Maximum atomic spin moment and gap between filled and empty levels computed for a set of point defects in crystals that contain lithium

We ran PBE calculations in VASP on 14 point defects in crystals that contain lithium and collected their maximum atomic spin moment and gap between filled and empty levels in the table below. The atomic positions and cell shapes used here were obtained earlier with PBEsol.

| crystal | crystal structure | defect | max. spin moment of an atom (μB) | gap between filled and empty levels (eV) |
|---|---|---|---|---|
| LiCl | rock salt | H interstitial, cell of 33 atoms | 0.312 | 1.77 |
| LiF | rock salt | F vacancy, cell of 31 atoms | 0.033 | 1.52 |
| LiTaO3 | R3c | Ru-doped, cell of 40 atoms | 1.878 | 0.74 |
| Li4PbSe2I2 | P4/mmm | Pb-on-Se antisite, cell of 36 atoms | 0.851 | 0.48 |
| LiI | wurtzite | Se-doped, cell of 36 atoms | 0.439 | 0.43 |
| Li6MgCl8 | Fm-3m | Cl vacancy (6-fold site), cell of 29 atoms | 0.011 | 0.32 |
| NaLiNb2O6 | R3 | Hg-doped, cell of 40 atoms | 0.401 | 0.26 |
| NaLiTaNbO6 | R3 | Nb-on-Na antisite, cell of 40 atoms | 1.096 | 0.18 |
| Li5TaO5 | C2/m | W-doped, cell of 66 atoms | 0.708 | 0.11 |
| LiNbO3 | R-3 | Nb-on-Li antisite, cell of 40 atoms | 0.743 | 0.02 |
| LiTa2AgO6 | R3 | Ta vacancy (site 2 of 2), cell of 39 atoms | 0.301 | 0.00 |
| Li2AlGaO4 | C2/m | Zn-doped, cell of 32 atoms | 0.133 | 0.00 |
| Li2TaNbO6 | R3 | Mo-doped, cell of 40 atoms | 0.637 | 0.00 |
| Li4Cd2SiGeO8 | Pm | Cd vacancy (site 1 of 2), cell of 31 atoms | 0.327 | 0.00 |

The largest maximum atomic spin moment belongs to Ru-doped LiTaO3, with 1.878 μB, and the smallest maximum atomic spin moment to the Cl vacancy in Li6MgCl8, with 0.011 μB. Plotting the gap between filled and empty levels against the maximum atomic spin moment for this set gives no clear pattern. The 5 crystals that contain tantalum have a mean maximum atomic spin moment of 0.924 μB. The others average 0.361 μB.